## Computed band gap on the k-point mesh and maximum atomic spin moment of crystals that contain magnesium

Listed below are 13 crystals that contain magnesium together with their band gap on the k-point mesh and maximum atomic spin moment. These quantities were computed with r2SCAN, and the calculations were run in VASP 6.6.1. Structural relaxation preceded these calculations and was performed with PBE+U. Gaps under 0.1 eV are given as zero.

| crystal | structure | gap on the k-point mesh (eV) | max. spin moment of an atom (μB) |
|---|---|---|---|
| Ba2Mg2MnF10 | C2/m | 4.3 | 4.62 |
| Na4MgMn3F12 | Cmmm | 1.7 | 4.62 |
| MgZr2MnO6 | R3 | 3.2 | 4.53 |
| Mg7Mn5O12 | P3m1 | 2.1 | 4.51 |
| Mg2VMnF10 | P2_1/c | 0.0 | 3.79 |
| Mg2Nb2Cr2O9 | C2 | 0.2 | 3.59 |
| MgCrB3O7 | Cmme | 3.1 | 2.90 |
| MgCo5F12 | Cmmm | 1.8 | 2.77 |
| CaMgCoF6 | P-31c | 2.0 | 2.77 |
| K2MgNiF6 | P4/mmm | 3.4 | 1.74 |
| Mg2VAs2O9 | I4cm | 2.1 | 1.08 |
| MgVCuO4 | Cmcm | 1.3 | 0.00 |
| BaMg2V2O8 | R-3 | 3.8 | 0.00 |

In the present set, the maximum atomic spin moment offers no clear indication of the band gap on the k-point mesh. On average, the maximum atomic spin moment is 4.41 μB for the 5 crystals that contain manganese and 1.86 μB for the others.